## Computed volume per atom and lattice parameter b for a set of crystals of space group Pmma

In the table, 9 crystals of space group Pmma are listed together with their volume per atom and lattice parameter b, obtained from LDA calculations performed in GPAW.

| crystal | volume per atom (Å³) | b (Å) |
|---|---|---|
| VPt | 13.5 | 2.65 |
| HfTaSi4 | 15.0 | 3.57 |
| Si2GeSn | 23.3 | 4.05 |
| NbIr | 15.3 | 2.79 |
| IrMo | 14.2 | 2.73 |
| MgCd | 19.4 | 3.16 |
| CoPd | 12.3 | 2.62 |
| PtW | 14.7 | 2.72 |
| CdAu | 17.6 | 3.04 |

The smallest volume per atom was calculated for CoPd, 12.3 Å³, whereas Si2GeSn reaches the largest volume per atom in the set, 23.3 Å³. A broad positive relation between lattice parameter b and volume per atom is observed: a larger lattice parameter b mostly goes with a larger volume per atom. Compare HfTaSi4 and CdAu: the lattice parameter b is larger for HfTaSi4 (3.57 Å against 3.04 Å), whereas the volume per atom of HfTaSi4 is smaller (15.0 Å³ against 17.6 Å³). This does not follow the tendency.